We consider 19 crystals of space group Pmn2_1. Their minimum optical phonon frequency, formation energy, mean nearest-neighbour distance and maximum zone-centre phonon frequency without LO shift, given in the table, are results of MACE-MPA-0 calculations carried out in MACE 0.3.16.

```
crystal     min. optical phonon at Γ (cm⁻¹)  formation energy (eV/atom)  mean nearest-neighbour distance (Å)  max. phonon at Γ, no LO shift (cm⁻¹)
YHO2                                 111.96                     -2.7857                               1.4917                               2959.27
Ti2CoNiSi2                           118.80                     -0.8527                               2.3963                                407.45
TiTaCo2Si2                           115.04                     -0.7939                               2.3965                                432.14
PtIrSi2                               52.82                     -0.7221                               2.4264                                407.37
HfCo2MoSi2                           101.00                     -0.6981                               2.3940                                394.39
ZrRuN                                 85.62                     -0.6436                               2.1234                                348.65
MnCo2WP2                              94.95                     -0.5463                               2.2571                                412.11
PdPtSn2                               48.81                     -0.5364                               2.6998                                170.37
RuAsP                                127.32                     -0.5117                               2.3599                                363.47
GaNiPdAs                              71.47                     -0.3850                               2.4278                                220.56
AlInAsP                               67.08                     -0.3818                               2.4440                                409.56
FeCoB2                               183.90                     -0.3733                               1.9541                                709.36
Cr2AsP                               123.86                     -0.3518                               2.3687                                319.09
CoNiB2                               161.50                     -0.3085                               1.9553                                678.48
SrMgB8                                92.56                     -0.0474                               1.8840                                933.47
NiCuAgSn                              58.39                      0.0064                               2.6759                                182.51
CoAgGe2                               46.53                      0.0735                               2.4412                                254.04
MnCoSeC                               84.50                      0.1050                               2.0178                                457.51
WSiC2                                 94.32                      0.1601                               1.9095                                668.98
```

On the whole, crystals with a higher maximum zone-centre phonon frequency without LO shift have a smaller mean nearest-neighbour distance. One exception is TiTaCo2Si2. Its maximum zone-centre phonon frequency without LO shift of 432.14 cm⁻¹ exceeds the 348.65 cm⁻¹ of ZrRuN, while its mean nearest-neighbour distance, at 2.3965 Å, is larger than that of ZrRuN, at 2.1234 Å. Of the crystals in the table, PdPtSn2 has the largest mean nearest-neighbour distance, at 2.6998 Å, and YHO2 the smallest, at 1.4917 Å.